Results for crystals of space group P4mm that contain platinum: degree of spin polarisation near the Fermi level and maximum atomic spin moment

The table below lists the degree of spin polarisation near the Fermi level and maximum atomic spin moment of 8 crystals of space group P4mm that contain platinum, as they were calculated with LDA in SIESTA. The crystal structures had been relaxed beforehand with PBEsol. The mean atomic mass listed in the table followed from the formula alone, not from the calculations.

| crystal | degree of spin polarisation (%) | mean atomic mass (u) | max. spin moment of an atom (μB) |
|---|---|---|---|
| Co3NiCu5Pt | 65.14 | 74.8 | 1.584 |
| Co3Cu3Pt2 | 52.32 | 94.7 | 1.630 |
| CoNiCu3Pt | 60.06 | 83.9 | 1.651 |
| CoNi3Pt4 | 43.92 | 126.9 | 1.743 |
| FeNi3Pt4 | 36.22 | 126.5 | 2.913 |
| Fe3NiPtIr | 40.90 | 102.3 | 2.942 |
| MnNi3Pt4 | 11.08 | 126.4 | 3.228 |
| MnFe2Pd5Pt2 | 26.88 | 108.9 | 3.767 |

The values of the degree of spin polarisation near the Fermi level spanned the range between MnNi3Pt4, with 11.08 %, and Co3NiCu5Pt, with 65.14 %. Crystals with a larger maximum atomic spin moment tended to have a lower degree of spin polarisation near the Fermi level. One exception was CoNiCu3Pt: its maximum atomic spin moment was larger than that of Co3Cu3Pt2 (1.651 μB against 1.630 μB), yet its degree of spin polarisation near the Fermi level, 60.06 %, was higher than the 52.32 % of Co3Cu3Pt2. The mean degree of spin polarisation near the Fermi level was 59.17 % for the 3 crystals that contain copper and 31.80 % for the others. It should be kept in mind that some of these crystals existed only on paper, and calculations of this kind did not establish whether each could be made.